The work function, net spin moment per atom and density of states near the Fermi level of films with (11-20) faces

Below, the work function, net spin moment per atom and density of states near the Fermi level of 8 films with (11-20) faces are shown. These values were obtained from PW91 calculations in SIESTA. The crystal structures were relaxed beforehand with PBEsol. This is a different method.

| crystal | crystal structure | film | work function (eV) | net moment per atom (μB) | DOS within 0.2 eV of the Fermi level (states/eV per atom) |
|---|---|---|---|---|---|
| Fe2TeSe(11-20) | P-6m2 | 5.8 Å | 4.507 | 0.936 | 1.013 |
| MnPdTe2(11-20) | P-3m1 | 4.1 Å | 4.598 | 0.789 | 0.655 |
| Fe2Ni2AsP(11-20) | R-3m | 3.7 Å | 4.273 | 0.722 | 0.567 |
| CoNiPd(11-20) | – | 8 Å, Pd at the surface | 4.249 | 0.968 | 1.157 |
| FeMo2(11-20) | CdI2 type | 8.7 Å | 4.307 | 0.829 | 0.897 |
| Co3Ni3Pd2Pt(11-20) | – | 8 Å, Pt at the surface | 4.456 | 0.995 | 1.218 |
| InCo3Ni3Pd2(11-20) | – | 8 Å, In at the surface | 3.973 | 0.846 | 1.218 |
| FeCo3Ni3Pd2(11-20) | – | 8 Å, Fe at the surface | 3.780 | 1.267 | 1.141 |

A close pair in density of states near the Fermi level is formed by CoNiPd(11-20) and FeCo3Ni3Pd2(11-20), with 1.157 states/eV per atom and 1.141 states/eV per atom. In net spin moment per atom they are clearly apart: 0.968 μB and 1.267 μB. Crystals with a higher density of states near the Fermi level mostly have a larger net spin moment per atom as well. This is a tendency, not a strict rule. Against this tendency, the net spin moment per atom of InCo3Ni3Pd2(11-20) (0.846 μB) is smaller than that of FeCo3Ni3Pd2(11-20) (1.267 μB), although InCo3Ni3Pd2(11-20) has a higher density of states near the Fermi level (1.218 states/eV per atom against 1.141 states/eV per atom).